Below, 13 films with (11-20) faces are listed together with their band gap and surface energy, which were obtained from PBEsol calculations in VASP 6.6.1.

```
crystal,crystal structure,film,band gap (eV),surface energy (J/m²)
TaVC(11-20),P3m1,6.0 Å,0.00,3.72
Ni2Pt2SiGe(11-20),P3m1,3.9 Å,0.00,1.77
Ti2SeS(11-20),P-6m2,11.5 Å,0.00,1.30
CoAg2Sn2(11-20),P-6m2,4.4 Å,0.00,1.01
ZnCuO2(11-20),P3m1,4.8 Å,0.00,0.96
PtSb2(11-20),P-3m1,9.8 Å,0.00,0.93
ScCuS2(11-20),P3m1,9.3 Å,1.02,0.75
AlGa2P3(11-20),P3m1,3.9 Å,1.89,0.74
AlIn4P5(11-20),R3m,8.2 Å,1.31,0.69
BaAgBi(11-20),P6_3/mmc,9.8 Å,0.33,0.68
MgZn2SeS2(11-20),P3m1,3.9 Å,2.79,0.40
Li2AlAuAs2(11-20),R3m,8.5 Å,0.55,0.39
CdHgS2(11-20),R3m,8.3 Å,1.13,0.32
```

Crystals with a higher surface energy tend to have a smaller band gap. This tendency is not followed by AlGa2P3(11-20) and Li2AlAuAs2(11-20). Although AlGa2P3(11-20) has the higher surface energy (0.74 J/m², compared with 0.39 J/m² for Li2AlAuAs2(11-20)), its band gap of 1.89 eV is larger than the 0.55 eV of Li2AlAuAs2(11-20).